Calculations with PBE in the unnamed code were carried out for 7 crystals of four elements. The resulting maximum zone-centre phonon frequency without LO shift, minimum direct gap and mean nearest-neighbour distance are summarized in the table.

| crystal | max. phonon at Γ, no LO shift (cm⁻¹) | minimum direct gap (eV) | mean nearest-neighbour distance (Å) |
|---|---|---|---|
| KLiAu2S2 (Amm2) | 321.95 | 2.1 | 2.51 |
| La4CdS6O (P6_3mc) | 359.65 | 2.4 | 2.60 |
| Al6SbAs3P2 (Cm) | 396.57 | 1.3 | 2.45 |
| BeCd2Se2S (I-4m2) | 471.47 | 1.2 | 2.43 |
| LuInCu2O4 (P-3m1) | 699.90 | 0.7 | 1.94 |
| HfTi2Pb3O9 (P4/mmm) | 711.24 | 1.7 | 2.15 |
| LuYAl2O6 (Imm2) | 732.37 | 4.5 | 1.97 |

An inverse relation between maximum zone-centre phonon frequency without LO shift and mean nearest-neighbour distance is seen: the crystals with a higher maximum zone-centre phonon frequency without LO shift mostly show a smaller mean nearest-neighbour distance. Counter to the trend, La4CdS6O shows a mean nearest-neighbour distance of 2.60 Å, which is larger than the 2.51 Å found for KLiAu2S2, even though La4CdS6O has the higher maximum zone-centre phonon frequency without LO shift (359.65 cm⁻¹ against 321.95 cm⁻¹). The mean nearest-neighbour distance is largest for La4CdS6O (2.60 Å) and smallest for LuInCu2O4 (1.94 Å).